**Computed formation energy, bulk modulus and shear modulus, crystals of space group Cm that contain oxygen**

Calculations with MACE-MPA-0+D3(BJ) in MACE gave the formation energy, bulk modulus and shear modulus of the 19 crystals of space group Cm that contain oxygen in this table.

```
crystal         formation energy (eV/atom)  bulk modulus (GPa)  shear modulus (GPa)
In2GeSnO7                          -1.7909               98.65                   41
HfGeN2O                            -1.3993               83.59                   44
ZrTiPb2O6                          -2.5677              110.54                   33
Sc2HfSiO7                          -3.5006              121.00                   43
Zn3AlGa2Tl3O12                     -1.6342              147.88                   45
ScAl3O6                            -3.1245              184.46                   65
MgZn5O6                            -1.7878              138.82                   40
HfGe5N4O6                          -1.2569              153.85                   69
HfTi2Pb3O9                         -2.6020               99.17                   30
Mg2Al3GaO8                         -2.8127              177.02                   61
Al3InO6                            -2.6212              147.52                   48
ZrHfN2O                            -2.2687              204.18                   79
Ba2ZrHf3Sn2O12                     -3.1466              147.95                   60
LaLu5Sc2O12                        -3.8002              143.11                   58
Sc2TaNbO8                          -3.2799              155.86                   52
Li4Nb4SO7                          -2.2791              152.44                   77
ZrSi2Ge4SnO16                      -2.2708              219.80                  127
Zn2AlGa2InO8                       -2.0771              171.52                   60
GdAlGa2O6                          -2.6941              127.50                   61
```

- At -1.2569 eV/atom, the formation energy of HfGe5N4O6 is the highest. At -3.8002 eV/atom, that of LaLu5Sc2O12 is the lowest.
- Here the bulk modulus does not follow the formation energy in any clear pattern.
- For the 4 crystals that contain scandium, the mean formation energy is -3.4263 eV/atom. For the rest it is -2.2139 eV/atom.